This exercise uses 7 crystals that contain chromium. Their degree of spin polarisation near the Fermi level and formation energy come from calculations with PBEsol in VASP 6.6.1. The mean atomic mass does not come from the calculations. It is found from the formula alone.

```
crystal    structure  degree of spin polarisation (%)  formation energy (eV/atom)  mean atomic mass (u)
TiCr3O6           R3                              100                       −2.27                    30
HfNb2CrC4        R3m                               24                       −0.52                    58
Cr2Se3           R-3                               91                       −0.49                    68
Ta2CrC3        P-3m1                               22                       −0.39                    75
NbCrSe4         Cmmm                               29                       −0.49                    77
MnCrSb2         Pnnm                                5                        0.06                    88
CrPb2         P6_222                                3                        0.59                   155
```

Of all the crystals, TiCr3O6 has the highest degree of spin polarisation near the Fermi level. It is 100 %. At the other end stands CrPb2, with 3 %. As a rule, the degree of spin polarisation near the Fermi level is lower in the crystals whose formation energy is higher. The rule is not strict. The trend fails for Cr2Se3 and HfNb2CrC4. Their formation energy values are −0.49 eV/atom and −0.52 eV/atom. Their degree of spin polarisation near the Fermi level values are 91 % and 24 %. The degree of spin polarisation near the Fermi level of Cr2Se3 is higher, although its formation energy is higher.